**A table of density and lattice parameter a for crystals of space group Pmm2 that contain vanadium**

What we had here were 8 crystals of space group Pmm2 that contain vanadium, and for each of them we calculated the density and lattice parameter a with LDA, using VASP.

```json
[
  {"crystal": "ZrVSiGe", "density (g/cm³)": 6.44, "a (Å)": 3.58},
  {"crystal": "La2ScV", "density (g/cm³)": 6.46, "a (Å)": 3.40},
  {"crystal": "Hf3VO8", "density (g/cm³)": 9.74, "a (Å)": 3.46},
  {"crystal": "TaNb2VN4", "density (g/cm³)": 9.86, "a (Å)": 2.88},
  {"crystal": "Ta3VSi4", "density (g/cm³)": 9.93, "a (Å)": 3.14},
  {"crystal": "VWGe2", "density (g/cm³)": 10.88, "a (Å)": 3.01},
  {"crystal": "VWC2", "density (g/cm³)": 11.24, "a (Å)": 2.75},
  {"crystal": "VWN2", "density (g/cm³)": 11.96, "a (Å)": 2.73}
]
```

Looking down the lattice parameter a column, ZrVSiGe came out on top with 3.58 Å, while VWN2 was at the other end with 2.73 Å. There was a rough trend the other way round: a larger lattice parameter a tended to come with a lower density. An exception we marked was Hf3VO8. Its lattice parameter a of 3.46 Å was larger than the 3.40 Å of La2ScV, but its density of 9.74 g/cm³ came out higher than the 6.46 g/cm³ of La2ScV. When we split the table, the 3 crystals that contain tungsten averaged a lattice parameter a of 2.83 Å and the rest one of 3.29 Å.